The change in volume per atom, density of states near the Fermi level and distance to the site's neighbours of point defects in crystals that contain vanadium

Using PBEsol as implemented in the unnamed plane-wave code, the change in volume per atom, density of states near the Fermi level and distance to the site's neighbours were computed for 9 point defects in crystals that contain vanadium. The table summarizes these values.

| crystal | crystal structure | defect | change in volume (%) | DOS within 0.4 eV of the Fermi level (states/eV per atom) | mean distance to neighbours (Å) |
|---|---|---|---|---|---|
| VMoN2 | P-3m1 | P-doped, cell of 36 atoms | 2.9 | 0.46 | 2.2525 |
| V3Pt | Pm-3n | Mo-doped, cell of 32 atoms | 0.6 | 1.23 | 2.7850 |
| VIr3 | Cu3Au type | Mn-doped, cell of 32 atoms | −0.1 | 0.68 | 2.6919 |
| V3Pd | Pm-3n | Mo-doped, cell of 32 atoms | 0.6 | 1.33 | 2.7799 |
| Ta2NbVN4 | P3m1 | 25% W | −0.3 | 0.31 | 2.1499 |
| VGaC2 | P3m1 | Ge-doped, cell of 32 atoms | 0.0 | 0.39 | 1.9886 |
| V | bcc | 12.5% Ti | 2.9 | 1.70 | 2.5877 |
| VPt3 | I4/mmm | Au-doped, cell of 32 atoms | 0.4 | 0.89 | 2.7609 |
| Ta2V3Mn | R-3m | Fe-doped, cell of 24 atoms | −1.1 | 0.72 | 2.4396 |

The values of distance to the site's neighbours span the interval between Ge-doped VGaC2, at 1.9886 Å, and Mo-doped V3Pt, at 2.7850 Å. A higher density of states near the Fermi level usually goes together with a larger distance to the site's neighbours in this table. A case that does not fit is that of V with 12.5% Ti and Mo-doped V3Pt. The density of states near the Fermi level is 1.70 states/eV per atom for V with 12.5% Ti and 1.23 states/eV per atom for Mo-doped V3Pt, and the distance to the site's neighbours is 2.5877 Å and 2.7850 Å, so the crystal with the higher density of states near the Fermi level here has the smaller distance to the site's neighbours.